Results for crystals of two elements, formation energy, density and mean nearest-neighbour distance

Here are calculated values for 9 crystals of two elements, covering formation energy, density and mean nearest-neighbour distance, obtained with PBEsol using GPAW. The mean atomic mass does not depend on the calculations at all, as it is fixed by the formula.

| crystal | structure | formation energy (eV/atom) | density (g/cm³) | mean atomic mass (u) | mean nearest-neighbour distance (Å) |
|---|---|---|---|---|---|
| B2O3 | Cmc2_1 | -2.4564 | 3.090 | 13.92 | 1.4285 |
| Ga2Ru | Fddd | -0.4546 | 9.538 | 80.17 | 2.5574 |
| SnO2 | P6_3/mmc | -1.2371 | 2.915 | 50.24 | 1.9102 |
| SnS2 | I-42d | -0.3332 | 3.705 | 60.94 | 2.4103 |
| PtTe | wurtzite | -0.0437 | 10.429 | 161.34 | 2.5697 |
| SrAs | P-62m | -1.0729 | 4.499 | 81.27 | 2.8465 |
| PtSi | rock salt | -0.3354 | 11.822 | 111.58 | 2.5026 |
| CoTe2 | CdI2 type | -0.2574 | 8.118 | 104.71 | 2.5159 |
| BSb | wurtzite | 0.3479 | 6.231 | 66.28 | 2.2515 |

As a rough rule in this table, the mean nearest-neighbour distance is larger for crystals whose mean atomic mass is higher, although not every pair follows it. This does not hold for PtSi and Ga2Ru: the mean atomic mass of PtSi is higher (111.58 u compared with 80.17 u), but its mean nearest-neighbour distance is smaller, 2.5026 Å against 2.5574 Å. Looking at the mean nearest-neighbour distance, the extremes are SrAs at 2.8465 Å and B2O3 at 1.4285 Å.